The table below lists the elastic constant C33 and mean nearest-neighbour distance of 8 crystals that contain germanium, all calculated with PET-OMAD-S+D3(BJ) in UPET 0.3.1.

```
crystal     structure  C33 (GPa)  mean nearest-neighbour distance (Å)
Si5GeC6          P3m1        516                                1.882
AlGeP            P3m1        155                                2.352
GeO2         P4_2/mnm        541                                1.879
Ge3Sn3N8          P-6        278                                1.892
Si3GeO8           R-3        567                                1.804
In4GeSb2Te      I-42m         59                                2.673
Si3Ge3N8         R-3m        636                                1.872
Hf3Ge3N8         R-3m        446                                1.957
```

There is a rough trend in the table: a larger mean nearest-neighbour distance mostly comes with a lower elastic constant C33. An exception to watch for is Si3Ge3N8. Its mean nearest-neighbour distance of 1.872 Å is above the 1.804 Å of Si3GeO8, and still its elastic constant C33 (636 GPa) is higher than that of Si3GeO8 (567 GPa). Of all the entries, In4GeSb2Te has the largest mean nearest-neighbour distance, at 2.673 Å, and Si3GeO8 has the smallest, at 1.804 Å. GeO2 and Ge3Sn3N8 have nearly the same mean nearest-neighbour distance, 1.879 Å and 1.892 Å, but clearly different values of the elastic constant C33, 541 GPa and 278 GPa.